We take 14 crystals of space group P2_1/c and compare their maximum zone-centre phonon frequency without LO shift, formation energy, Debye temperature and bulk modulus, calculated with PET-MAD-S 1.6 using UPET.

| crystal | max. phonon at Γ, no LO shift (cm⁻¹) | formation energy (eV/atom) | elastic Debye temperature (K) | bulk modulus (GPa) |
|---|---|---|---|---|
| BeInN | 1066 | -0.472 | 384.5 | 68 |
| BeCuN | 954 | -0.451 | 490.9 | 145 |
| BeAgN | 934 | -0.251 | 362.0 | 104 |
| ZnSiN2 | 915 | -0.908 | 667.6 | 182 |
| WMoC | 687 | -0.103 | 428.7 | 296 |
| Na3LuF6 | 487 | -3.549 | 310.7 | 45 |
| Na3YF6 | 481 | -3.554 | 345.1 | 40 |
| CaBeS4 | 460 | -0.959 | 392.3 | 66 |
| BaBeS4 | 455 | -0.932 | 297.4 | 48 |
| AuP2 | 452 | -0.065 | 274.7 | 82 |
| RuAs4 | 278 | -0.226 | 400.1 | 121 |
| IrSnSe | 251 | -0.421 | 303.8 | 115 |
| RuSb4 | 210 | -0.055 | 275.6 | 86 |
| CdSb4 | 171 | 0.021 | 145.1 | 32 |

As the Debye temperature goes up, the maximum zone-centre phonon frequency without LO shift mostly goes up with it. Take RuAs4 and Na3LuF6: the Debye temperature is higher for RuAs4 (400.1 K against 310.7 K), but the maximum zone-centre phonon frequency without LO shift is lower (278 cm⁻¹ against 487 cm⁻¹).

ZnSiN2 and BeInN break the trend too: ZnSiN2 has the higher Debye temperature, 667.6 K against 384.5 K, yet its maximum zone-centre phonon frequency without LO shift is lower, 915 cm⁻¹ against 1066 cm⁻¹. The 4 crystals that contain nitrogen have a mean Debye temperature of 476.2 K. For the others it is 317.4 K.